Below are 18 crystals of space group Pn-3m. Their formation energy and lattice parameter a were calculated using r2SCAN as implemented in the unnamed code.

```
crystal,formation energy (eV/atom),a (Å)
Li2S,-1.16,5.223
Al3GaPt2,-0.89,5.907
Mg3P2,-0.63,5.992
Mg3As2,-0.62,6.163
Mg3Sb2,-0.39,6.619
Pt2SiGe3,-0.29,5.960
Al2NiCu5,-0.23,5.747
Ag2O,-0.15,4.757
Cu2S,-0.14,4.907
Mg3ZnSi2,-0.10,6.223
Ag2S,-0.08,5.394
Zn3As2,-0.04,5.857
Cd3As2,-0.01,6.381
Cd3P2,0.05,6.196
Zn3Sb2,0.11,6.279
Cu3As2,0.15,5.553
Mg3BeC2,0.25,5.208
Hg3As2,0.33,6.480
```

At the top end, Hg3As2 reaches a formation energy of 0.33 eV/atom, and at the bottom end Li2S has -1.16 eV/atom. Across these crystals, the formation energy shows no clear trend with the lattice parameter a. The series Mg3P2 -0.63 eV/atom, Mg3As2 -0.62 eV/atom, Mg3Sb2 -0.39 eV/atom changes one element down a group, and the formation energy increases each time.